**Crystals of space group P4_2/mnm: maximum zone-centre phonon frequency without LO shift, Poisson's ratio, lattice parameter c and elastic constant C12**

We calculated the maximum zone-centre phonon frequency without LO shift, Poisson's ratio, lattice parameter c and elastic constant C12 of 8 crystals of space group P4_2/mnm with PET-MAD-S 1.6, using UPET, and collected the results in the table.

```
crystal	max. phonon at Γ, no LO shift (cm⁻¹)	Poisson's ratio	c (Å)	C12 (GPa)
GeO2	841.40	0.244	2.870	164
ZnO	586.53	0.384	3.254	107
TiO2	781.48	0.270	2.952	174
Zn2C	597.74	0.276	3.322	130
CdO	498.96	0.441	3.638	87
MgO	616.30	0.336	3.271	93
HfO2	799.28	0.291	3.230	193
SiO2	931.05	0.195	2.666	176
```

The elastic constant C12 ranges from 87 GPa for CdO up to 193 GPa for HfO2. As a rule, the higher the maximum zone-centre phonon frequency without LO shift, the higher the elastic constant C12, though not without exceptions. An exception is GeO2: its maximum zone-centre phonon frequency without LO shift is higher than that of TiO2 (841.40 cm⁻¹ against 781.48 cm⁻¹), yet its elastic constant C12 is lower (164 GPa against 174 GPa).